### Data on point defects in crystals that contain oxygen: maximum atomic spin moment and maximum gap near the Fermi level

The following data cover 14 point defects in crystals that contain oxygen. Their maximum atomic spin moment and maximum gap near the Fermi level were calculated with LDA, using VASP. All crystal structures were relaxed beforehand with r2SCAN.

```
crystal  crystal structure                        defect  max. spin moment of an atom (μB)  max. gap near the Fermi level (eV)
SnO2              P4_2/mnm    Mn-doped, cell of 24 atoms                              2.67                               1.026
MoO3                P2_1/c    Lu-doped, cell of 32 atoms                              0.64                               1.148
TiO2              P4_2/mnm  Ti vacancy, cell of 23 atoms                              0.80                               1.570
ZnCO3                 R-3c   C vacancy, cell of 39 atoms                              0.93                               2.286
YVO4                I4_1/a    Ti-doped, cell of 24 atoms                              0.14                               2.598
LaNbO4              I4_1/a    Re-doped, cell of 48 atoms                              1.31                               2.670
ZnSiO3                 R-3    Ag-doped, cell of 40 atoms                              0.43                               2.721
SiO2                P3_221     H-doped, cell of 27 atoms                              0.26                               3.059
HfSiO4            I4_1/amd     V-doped, cell of 48 atoms                              0.83                               3.076
ZrO2              P4_2/nmc    Nb-doped, cell of 24 atoms                              0.67                               3.465
ScNbO4                P2/c    Ca-doped, cell of 24 atoms                              0.07                               3.483
ScAsO4            I4_1/amd                        25% Si                              0.16                               3.690
Na2MoO4             spinel    Ta-doped, cell of 56 atoms                              0.17                               4.234
BaWO4               I4_1/a    Cs-doped, cell of 24 atoms                              0.09                               4.559
```

There is a general tendency for a larger maximum gap near the Fermi level to be accompanied by a smaller maximum atomic spin moment. Compare Nb-doped ZrO2 with Ti-doped YVO4: the maximum gap near the Fermi level is 3.465 eV for Nb-doped ZrO2 and 2.598 eV for Ti-doped YVO4, so larger for Nb-doped ZrO2, whereas the maximum atomic spin moment of Nb-doped ZrO2, 0.67 μB, is larger than that of Ti-doped YVO4, 0.14 μB.